## Calculated values: Young's modulus, Poisson's ratio and volume per atom of crystals of space group Cm

For 16 crystals of space group Cm I calculated Young's modulus, Poisson's ratio and volume per atom with PET-OMAD-S+D3(BJ). The runs were done in UPET 0.3.1, and the results are in the table. Note on the mass column: it is determined by the formula and involves no calculation.

<table>
<tr><th>crystal</th><th>Young's modulus (GPa)</th><th>Poisson's ratio</th><th>mean atomic mass (u)</th><th>volume per atom (Å³)</th></tr>
<tr><td>Al2GaIn3Sb6</td><td>61.0</td><td>0.295</td><td>100</td><td>30.55</td></tr>
<tr><td>W5Se4S6</td><td>121.8</td><td>0.228</td><td>95</td><td>17.50</td></tr>
<tr><td>In8Se5S3</td><td>48.1</td><td>0.273</td><td>88</td><td>26.34</td></tr>
<tr><td>Mo4TeSe4S3</td><td>111.3</td><td>0.242</td><td>77</td><td>18.35</td></tr>
<tr><td>AlGaInAs3</td><td>79.8</td><td>0.299</td><td>73</td><td>23.73</td></tr>
<tr><td>Zn6Se5S</td><td>76.0</td><td>0.319</td><td>68</td><td>21.13</td></tr>
<tr><td>Al5In2As6P</td><td>84.9</td><td>0.298</td><td>60</td><td>23.20</td></tr>
<tr><td>Al4Te2SeS</td><td>45.7</td><td>0.276</td><td>59</td><td>25.34</td></tr>
<tr><td>Al5GaSb2P4</td><td>88.3</td><td>0.298</td><td>48</td><td>22.26</td></tr>
<tr><td>YSc3InN5</td><td>315.3</td><td>0.226</td><td>41</td><td>11.77</td></tr>
<tr><td>Al5InP6</td><td>101.7</td><td>0.299</td><td>36</td><td>20.66</td></tr>
<tr><td>Be2BrCl3</td><td>19.4</td><td>0.246</td><td>34</td><td>21.81</td></tr>
<tr><td>Al4GaP5</td><td>110.3</td><td>0.289</td><td>33</td><td>19.88</td></tr>
<tr><td>YSc2Al2N5</td><td>344.5</td><td>0.218</td><td>30</td><td>10.50</td></tr>
<tr><td>Na2Li2VInO6</td><td>34.6</td><td>0.366</td><td>27</td><td>13.76</td></tr>
<tr><td>AlB5P3N3</td><td>163.8</td><td>0.259</td><td>18</td><td>11.67</td></tr>
</table>

Of all entries, YSc2Al2N5 has the highest Young's modulus, at 344.5 GPa. Be2BrCl3 has the lowest, at 19.4 GPa. There is an inverse tendency between volume per atom and Young's modulus. Where the volume per atom is larger, the Young's modulus is mostly lower. Al5GaSb2P4 and Na2Li2VInO6 do not fit the tendency. The volume per atom of Al5GaSb2P4 is larger (22.26 Å³ against 13.76 Å³), while its Young's modulus is higher (88.3 GPa against 34.6 GPa). Al2GaIn3Sb6 and Be2BrCl3 are another exception: Al2GaIn3Sb6 has the larger volume per atom (30.55 Å³ against 21.81 Å³), yet its Young's modulus is higher (61.0 GPa against 19.4 GPa). With volume per atom at 11.77 Å³ and 11.67 Å³, YSc3InN5 and AlB5P3N3 are almost equal there, yet their Young's modulus differs: 315.3 GPa against 163.8 GPa. The 3 crystals that contain nitrogen have a mean Young's modulus of 274.5 GPa, the rest a mean of 75.6 GPa.